### Computed formation energy, effective hole mass and mean nearest-neighbour distance of crystals that contain hafnium

For 11 crystals that contain hafnium, the table gives the formation energy, effective hole mass and mean nearest-neighbour distance that VASP yields at the r2SCAN level.

| crystal | structure | formation energy (eV/atom) | hole mass (mₑ) | mean nearest-neighbour distance (Å) |
|---|---|---|---|---|
| HfSiSn2O8 | Pmmm | -2.4848 | 2.049 | 1.9532 |
| HfTiAl4O10 | Amm2 | -3.4162 | 1.071 | 1.8632 |
| HfPt2SnS8 | C2/c | -0.7643 | 0.922 | 2.4294 |
| Hf3SnO8 | Pm-3m | -3.2663 | 0.908 | 2.1847 |
| Hf2Sn2Te3Se4S | P1 | -0.6345 | 0.787 | 2.5483 |
| CaHfN2 | P4/nmm | -1.6919 | 0.640 | 2.1120 |
| HfNiSi | half-Heusler | -0.8605 | 0.622 | 2.4866 |
| HfSi3S8 | C2/m | -0.6650 | 0.549 | 2.2856 |
| HfSn3Se4S4 | R3m | -0.7147 | 0.515 | 2.6098 |
| HfPtSi | half-Heusler | -1.1331 | 0.401 | 2.6251 |
| HfTiSe4 | Pc | -1.2039 | 0.332 | 2.5665 |

- Where the mean nearest-neighbour distance is larger, the effective hole mass is usually smaller.
- HfPt2SnS8 and CaHfN2 run against this tendency: HfPt2SnS8 has the larger mean nearest-neighbour distance of the two (2.4294 Å against 2.1120 Å), yet its effective hole mass, 0.922 mₑ, is larger than that of CaHfN2, 0.640 mₑ.
- The table places HfSiSn2O8 at the top in effective hole mass, with 2.049 mₑ, and HfTiSe4 at the bottom, with 0.332 mₑ.